Listed below are 8 oxygen vacancies with their maximum gap near the Fermi level, defect formation energy, maximum shift of a host atom and outward shift of the neighbours. All values were computed with LDA using CP2K.

| crystal | crystal structure | defect | max. gap near the Fermi level (eV) | defect formation energy (eV) | max. shift of a host atom (Å) | mean outward shift of neighbours (Å) |
|---|---|---|---|---|---|---|
| GeO2 | P4_2/mnm | O vacancy, cell of 23 atoms | 1.562 | 2.22 | 0.11 | −0.053 |
| TiO2 | Fd-3m | O vacancy, cell of 23 atoms | 2.743 | 6.45 | 0.16 | −0.130 |
| Mg5ZnO6 | P2/m | O vacancy (site 3 of 4), cell of 23 atoms | 2.209 | 6.01 | 0.23 | −0.035 |
| Mg4ZnCdO6 | P2/m | O vacancy (site 2 of 4), cell of 23 atoms | 1.788 | 4.55 | 0.29 | −0.038 |
| SnO | – | O vacancy, sheet, cell of 35 atoms | 1.328 | 4.22 | 0.36 | −0.092 |
| TiSi2O6 | C222 | O vacancy (next to 2 Si), cell of 35 atoms | 3.750 | 5.65 | 0.40 | −0.329 |
| SiGe2SnO8 | P2 | O vacancy (site 3 of 4), cell of 23 atoms | 2.066 | 3.99 | 0.46 | −0.102 |
| ZrTiO4 | Pmc2_1 | O vacancy (next to 1 Ti and 2 Zr), cell of 23 atoms | 2.152 | 6.05 | 0.63 | −0.046 |

The defect formation energy and the maximum gap near the Fermi level broadly increase together across the table. Compare the O vacancy in ZrTiO4 and the O vacancy in TiSi2O6. The defect formation energy is higher for the O vacancy in ZrTiO4 (6.05 eV) than for the O vacancy in TiSi2O6 (5.65 eV), while the maximum gap near the Fermi level is smaller for the O vacancy in ZrTiO4 (2.152 eV) than for the O vacancy in TiSi2O6 (3.750 eV). Of all entries, the O vacancy in TiSi2O6 has the largest maximum gap near the Fermi level, at 3.750 eV. The O vacancy in SnO has the smallest, at 1.328 eV. Crystals that contain titanium, 3 in number, show a mean maximum gap near the Fermi level of 2.882 eV, while the others show 1.791 eV. The defects are neutral. Their energies refer to atoms exchanged with the pure elements.